For 8 crystals of space group R-3m we calculated the band gaps with r2SCAN, using GPAW, and the results are collected in the table below. The crystal structures had been relaxed beforehand with PBE. The mean atomic mass listed in the table is taken from the formula rather than from the calculations.

| crystal | band gap (eV) | mean atomic mass (u) |
|---|---|---|
| ZrTaSi2 | 0.0 | 82.09 |
| Ti8C5 | 0.0 | 34.08 |
| RbKH2 | 3.5 | 31.65 |
| LiAlTe2 | 0.5 | 72.28 |
| ZrTaC2 | 0.0 | 74.05 |
| AlP | 0.9 | 28.98 |
| LiTlF4 | 3.0 | 47.89 |
| ZrTaGe2 | 0.0 | 104.36 |

As a rule, though not in every case, the crystals with a higher mean atomic mass are those with a smaller band gap. A counterexample is LiAlTe2, whose mean atomic mass (72.28 u) is higher than that of Ti8C5 (34.08 u) but whose band gap (0.5 eV) is larger than the value for Ti8C5 (0.0 eV). The mean band gap is 0.0 eV among the 3 crystals that contain tantalum and 1.6 eV among those that do not.